Films that contain gallium and their electron affinity, band gap and ionisation energy

Calculations with PBE in CP2K provide the electron affinity, band gap and ionisation energy of 10 films that contain gallium, which are given in the table below. The calculations use structures that had previously been relaxed with r2SCAN.

```
crystal,crystal structure,film,electron affinity (eV),band gap (eV),ionisation energy (eV)
GaIn3Te4(100),I-42m,12.4 Å,4.63,0.291,4.9
Al4GaAs5(010),Cm,6.0 Å,5.00,0.388,5.4
GaInSb2(100),Pmn2_1,8.9 Å,3.89,0.662,4.5
Ga4SbAsP2(11-20),R3m,10.2 Å,4.09,0.672,4.8
AlGa2Sb3(11-20),P3m1,8.8 Å,3.95,0.716,4.7
AlGa2As3(100),Imm2,10.0 Å,4.23,0.813,5.0
GaCuS2(110),I-42d,11.3 Å,3.99,1.344,5.3
AgGaS2(110),I-42d,6.1 Å,3.96,2.028,6.0
Li3Al2GaO6(010),C2/m,4.3 Å,3.03,2.432,5.5
LuGaO3(11-20),R3c,10.8 Å,3.80,2.794,6.6
```

The ionisation energy ranges from 4.5 eV for GaInSb2(100) to 6.6 eV for LuGaO3(11-20). As the ionisation energy increases, the band gap mostly increases too.

Not every pair follows this pattern. For Al4GaAs5(010) the ionisation energy is 5.4 eV and for AlGa2Sb3(11-20) it is 4.7 eV, so Al4GaAs5(010) has the higher ionisation energy, yet the band gap of Al4GaAs5(010), 0.388 eV, is smaller than the 0.716 eV of AlGa2Sb3(11-20). Averaged over the 3 crystals that contain antimony, the ionisation energy is 4.7 eV. For the remaining crystals the mean is 5.5 eV.